The table below lists the transverse speed of sound, formation energy and mean nearest-neighbour distance of 12 crystals of two elements. All values were calculated with MACE-MPA-0 in MACE 0.3.16.

| crystal | structure | transverse speed of sound (km/s) | formation energy (eV/atom) | mean nearest-neighbour distance (Å) |
|---|---|---|---|---|
| ThPt2 | cubic Laves | 1.52 | -1.00 | 2.9270 |
| CdS | rock salt | 2.31 | -0.51 | 2.7530 |
| CaGe2 | R-3m | 2.74 | -0.47 | 2.7367 |
| CaGe2 | CdI2 type | 2.50 | -0.46 | 2.7221 |
| Al3Fe2 | I4/mmm | 4.32 | -0.33 | 2.4357 |
| MnNi3 | Cu3Au type | 3.45 | -0.13 | 2.5293 |
| MgIn3 | Cu3Au type | 1.22 | -0.04 | 3.2880 |
| WMo3 | C2/m | 3.14 | 0.00 | 2.7321 |
| Ge7Sn | Cm | 2.66 | 0.02 | 2.4982 |
| Ru3Ge | P6_3/mmc | 2.30 | 0.05 | 2.6712 |
| CoRu | C2/m | 3.45 | 0.14 | 2.5373 |
| CoRu | NiAs type | 3.47 | 0.18 | 2.5771 |

Of the crystals in the table, Al3Fe2 has the highest transverse speed of sound, 4.32 km/s, and MgIn3 has the lowest, 1.22 km/s. The table suggests an inverse connection between mean nearest-neighbour distance and transverse speed of sound. Crystals with a larger mean nearest-neighbour distance usually show a lower transverse speed of sound. Not every crystal fits this picture. For CaGe2 (R-3m) the mean nearest-neighbour distance is 2.7367 Å, which is larger than the 2.6712 Å of Ru3Ge, but for Ru3Ge the transverse speed of sound is 2.30 km/s, and that of CaGe2 (R-3m), 2.74 km/s, is higher. One more exception can be observed. Here CoRu (NiAs type) shows a larger mean nearest-neighbour distance than Ge7Sn, with 2.5771 Å against 2.4982 Å, while the transverse speed of sound of CoRu (NiAs type) (3.47 km/s) is higher than that of Ge7Sn (2.66 km/s).